### Calculated volume per atom and density of elemental crystals

The following table gives calculated values of volume per atom and density for 11 elemental crystals. The calculations were carried out in the unnamed code at the PBE+D3(BJ) level.

| crystal | structure | volume per atom (Å³) | density (g/cm³) |
|---|---|---|---|
| Rb | C2/c | 90.26 | 1.6 |
| Ca | bcc | 39.97 | 1.7 |
| La | P6_3/mmc | 34.29 | 6.7 |
| Na | hcp | 34.02 | 1.1 |
| As | Cmce | 21.74 | 5.7 |
| Ag | P6_3/mmc | 16.91 | 10.6 |
| S | R-3m | 16.72 | 3.2 |
| Al | C222_1 | 15.85 | 2.8 |
| Al | P1 | 15.85 | 2.8 |
| Si | hcp | 13.58 | 3.4 |
| B | R-3m | 7.08 | 2.5 |

Within the table, Ag has the highest density, at 10.6 g/cm³, while Na has the lowest, at 1.1 g/cm³. Across this table, the density and the volume per atom show no clear relation to each other. The density of each crystal equals its mean atomic mass divided by its volume per atom, and with u and Å³ as units, the factor 1.6605 turns this into g/cm³.